The following table contains calculated distance to the site's neighbours and change in volume per atom for 9 point defects in crystals that contain selenium. The calculations used r2SCAN+D3(BJ) as implemented in VASP 6.6.1.

```
crystal    crystal structure                      defect  mean distance to neighbours (Å)  change in volume (%)
TiSnSe2S2               P3m1  Sb-doped, cell of 24 atoms                             2.64                  3.05
Pt4Te3Se5               P3m1                      20% Bi                             2.73                  1.65
Al2TeSe               P6_3mc   P-doped, cell of 32 atoms                             2.35                 -1.78
Hf2SeS3                 P3m1  Cl-doped, cell of 24 atoms                             2.66                 -0.30
Mo2TeSe2S               P3m1  Br-doped, cell of 24 atoms                             2.64                  0.42
MoSeS                  P-6m2  As-doped, cell of 24 atoms                             2.53                 -0.37
Mo2Se3S                 P3m1   N-doped, cell of 24 atoms                             2.00                 -1.23
GeSeS                   P3m1  Sb-doped, cell of 27 atoms                             2.60                  2.50
VWSe2S2                 P3m1   N-doped, cell of 24 atoms                             2.00                 -1.13
```

In general, the change in volume per atom is larger where the distance to the site's neighbours is larger. Although Cl-doped Hf2SeS3 has a larger distance to the site's neighbours than Sb-doped GeSeS (2.66 Å and 2.60 Å), its change in volume per atom of -0.30 % is smaller than the 2.50 % of Sb-doped GeSeS. The tendency is also not followed by Pt4Te3Se5 with 20% Bi relative to Sb-doped TiSnSe2S2: with a larger distance to the site's neighbours (2.73 Å as opposed to 2.64 Å), Pt4Te3Se5 with 20% Bi has a smaller change in volume per atom (1.65 % as opposed to 3.05 %). Sb-doped TiSnSe2S2 has the largest change in volume per atom in the table, 3.05 %. The smallest value, -1.78 %, belongs to P-doped Al2TeSe. The distance to the site's neighbours of Sb-doped TiSnSe2S2 (2.64 Å) is close to that of Cl-doped Hf2SeS3 (2.66 Å). Their change in volume per atom, however, differs clearly, at 3.05 % and -0.30 %.